Calculated with PBE in VASP 6.6.1: work function and surface energy of 11 films that contain tellurium.

```
crystal            crystal structure    film  work function (eV)  surface energy (J/m²)
PdTe2(001)                      Pa-3  13.4 Å                4.55                   0.23
Ga2In3Te3Se2(001)               C2/m  13.5 Å                4.23                   0.23
GaInTe2(11-20)                  R-3m   6.4 Å                4.38                   0.26
CdSnTe2(11-20)                  R-3m   6.7 Å                4.57                   0.33
CoTe2(010)                      Pnnm   9.4 Å                4.75                   0.39
Fe2TeSe(11-20)                 P-6m2   8.0 Å                4.89                   0.48
ReTeS(001)                     F-43m  15.2 Å                4.71                   0.49
PdTeSe(010)                     C2/m   7.9 Å                4.86                   0.61
PtTe(11-20)                     R-3m   7.9 Å                4.78                   0.73
Pt3Te2Se4(010)                  C2/m   5.8 Å                5.29                   0.73
ZnTeO4(100)                     Pnma   9.7 Å                5.91                   1.18
```

The work function ranges from 4.23 eV for Ga2In3Te3Se2(001) to 5.91 eV for ZnTeO4(100). Crystals with a higher surface energy mostly have a larger work function as well. The tendency does not always hold. For PtTe(11-20), the surface energy is higher than for Fe2TeSe(11-20) (0.73 J/m² against 0.48 J/m²), and still its work function is smaller (4.78 eV against 4.89 eV).